Log entry: change in volume per atom, gap between filled and empty levels and maximum atomic spin moment of fluorine-doped crystals

The table holds 7 fluorine-doped crystals with their change in volume per atom, gap between filled and empty levels and maximum atomic spin moment, all calculated with PBEsol using the unnamed plane-wave code.

```
crystal,crystal structure,defect,change in volume (%),gap between filled and empty levels (eV),max. spin moment of an atom (μB)
TiNiO3,R-3,"F-doped, cell of 40 atoms",0.812,0.0,1.5
Ba3SrMo4O16,P1,"F-doped, cell of 48 atoms",-0.244,0.4,0.4
SrRuTeO6,P312,"F-doped, cell of 27 atoms",1.108,0.0,1.1
Mg2V2O7,C2/m,"F-doped, cell of 33 atoms",0.640,0.1,0.5
Mg2SiO4,P-3m1,"F-doped, cell of 42 atoms",1.772,0.5,0.1
Na4SeSO8,F222,"F-doped, cell of 28 atoms",2.019,0.6,0.2
Ca2PtO4,Pbam,"F-doped, cell of 28 atoms",1.496,0.1,0.4
```

On the whole the maximum atomic spin moment falls as the gap between filled and empty levels rises, with some exceptions. F-doped Na4SeSO8 and F-doped Mg2SiO4 do not fit the trend: gap between filled and empty levels 0.6 eV against 0.5 eV, yet maximum atomic spin moment 0.2 μB against 0.1 μB, so the maximum atomic spin moment of F-doped Na4SeSO8 is larger. F-doped TiNiO3 has the largest maximum atomic spin moment in the table (1.5 μB), and F-doped Mg2SiO4 has the smallest maximum atomic spin moment (0.1 μB).